### Surface energy, work function and mean nearest-neighbour distance of films with (100) faces

The following table gathers 10 films with (100) faces. For each of them, the surface energy, work function and mean nearest-neighbour distance were obtained by calculation with rev-vdW-DF2 in CP2K.

| crystal | crystal structure | film | surface energy (J/m²) | work function (eV) | mean nearest-neighbour distance (Å) |
|---|---|---|---|---|---|
| Hf2Ta3(100) | C2/m | 6.9 Å | 2.1 | 3.482 | 2.766 |
| Nb2Mo3(100) | C2/m | 6.5 Å | 3.3 | 3.814 | 2.629 |
| NbP2(100) | C2/m | 15.4 Å | 2.5 | 4.000 | 2.442 |
| PdSn(100) | Pnma | 12.3 Å | 1.3 | 4.428 | 2.730 |
| AlGa2As2N(100) | I-4m2 | 5.7 Å | 0.8 | 4.842 | 2.219 |
| PtIrSi2(100) | Pmn2_1 | 3.5 Å | 1.7 | 4.863 | 2.404 |
| PdPtSi2(100) | Pmn2_1 | 3.5 Å | 1.4 | 5.023 | 2.451 |
| WP2(100) | C2/m | 7.4 Å | 1.9 | 5.064 | 2.438 |
| YSc2In2N5(100) | C2/m | 9.5 Å | 2.3 | 5.311 | 2.201 |
| ZrHfO4(100) | Cmmm | 3.5 Å | 2.2 | 6.139 | 2.048 |

A larger work function mostly goes together with a smaller mean nearest-neighbour distance in this table, although some crystals depart from this. One departure from the rule is found in PdPtSi2(100), whose work function of 5.023 eV is larger than the 4.842 eV of AlGa2As2N(100), while its mean nearest-neighbour distance of 2.451 Å is larger than the 2.219 Å of AlGa2As2N(100). Of all the crystals in the table, ZrHfO4(100) has the largest work function, 6.139 eV, and Hf2Ta3(100) the smallest, 3.482 eV.